**Elastic constant C33 and volume per atom for a set of crystals that contain niobium**

The elastic constant C33 and volume per atom of 13 crystals that contain niobium are listed below. They were computed with MACE, using MACE-MPA-0.

| crystal | C33 (GPa) | volume per atom (Å³) |
|---|---|---|
| Nb2WCN2 (P3m1) | 656.7 | 10.74 |
| Ta5Nb3C8 (R-3m) | 591.2 | 11.29 |
| NbWSi4 (I4_1/amd) | 591.0 | 13.89 |
| TaNb4N5 (I4/mmm) | 461.7 | 11.05 |
| Nb5SiC6 (P31m) | 420.7 | 12.79 |
| ZrHf3Nb2N6 (P-3m1) | 387.3 | 11.56 |
| HfNbN (P3m1) | 346.2 | 14.46 |
| BaSrNb2O6 (P4/mmm) | 307.7 | 13.93 |
| Nb2MnFe (P4/mmm) | 302.5 | 14.41 |
| ZrTiNb2O8 (I-42m) | 261.7 | 11.14 |
| BaNb2PbO6 (P4/mmm) | 257.8 | 14.16 |
| NbMoSi (P3m1) | 241.3 | 16.11 |
| YNbSi4 (I4/mmm) | 150.3 | 18.83 |

In most cases, a larger volume per atom goes with a lower elastic constant C33. NbWSi4 does not fit the pattern when set beside ZrTiNb2O8. Its volume per atom is larger (13.89 Å³ against 11.14 Å³). Its elastic constant C33 is higher (591.0 GPa against 261.7 GPa). Ta5Nb3C8 is another exception. Its volume per atom is larger than that of TaNb4N5, at 11.29 Å³ against 11.05 Å³. Yet its elastic constant C33 is higher, at 591.2 GPa against 461.7 GPa. The 4 crystals that contain silicon have a mean volume per atom of 15.40 Å³. For the others, the mean is 12.53 Å³.